Point defects in crystals that contain phosphorus, computed change in volume per atom and distance to the site's neighbours

For 10 point defects in crystals that contain phosphorus, the change in volume per atom and distance to the site's neighbours were calculated in GPAW with MS2. The results are tabulated here.

<table>
<tr><th>crystal</th><th>crystal structure</th><th>defect</th><th>change in volume (%)</th><th>mean distance to neighbours (Å)</th></tr>
<tr><td>BaPtP</td><td>P2_13</td><td>25% K</td><td>−1.167</td><td>3.661</td></tr>
<tr><td>GaIn2P3</td><td>I-4m2</td><td>S-doped, cell of 30 atoms</td><td>0.881</td><td>2.615</td></tr>
<tr><td>Al3GaP2N2</td><td>Pm</td><td>Sb-doped, cell of 32 atoms</td><td>2.170</td><td>2.522</td></tr>
<tr><td>GaInP2</td><td>Cm</td><td>16.7% Hf</td><td>0.347</td><td>2.507</td></tr>
<tr><td>AlGa5Sb3P3</td><td>P3m1</td><td>20% Ge</td><td>0.907</td><td>2.496</td></tr>
<tr><td>NbP</td><td>WC type</td><td>25% Cr, +1.5% biaxial strain in the (0001) plane</td><td>−3.446</td><td>2.471</td></tr>
<tr><td>MoP</td><td>WC type</td><td>25% S</td><td>0.105</td><td>2.453</td></tr>
<tr><td>Ga3AsP2</td><td>P3m1</td><td>Si-doped, cell of 24 atoms</td><td>0.726</td><td>2.401</td></tr>
<tr><td>Al3Ga3InP7</td><td>Cm</td><td>16.7% Ge</td><td>−0.059</td><td>2.382</td></tr>
<tr><td>Al2PN</td><td>P3m1</td><td>25% Cd</td><td>2.236</td><td>2.204</td></tr>
</table>

- Al2PN with 25% Cd has the largest change in volume per atom in the table (2.236 %), and NbP with 25% Cr has the smallest change in volume per atom (−3.446 %).
- No clear relation between the change in volume per atom and the distance to the site's neighbours is seen in this table.
- Averaged over the 4 crystals that contain aluminium, the change in volume per atom is 1.314 %. Averaged over the others, it is −0.426 %.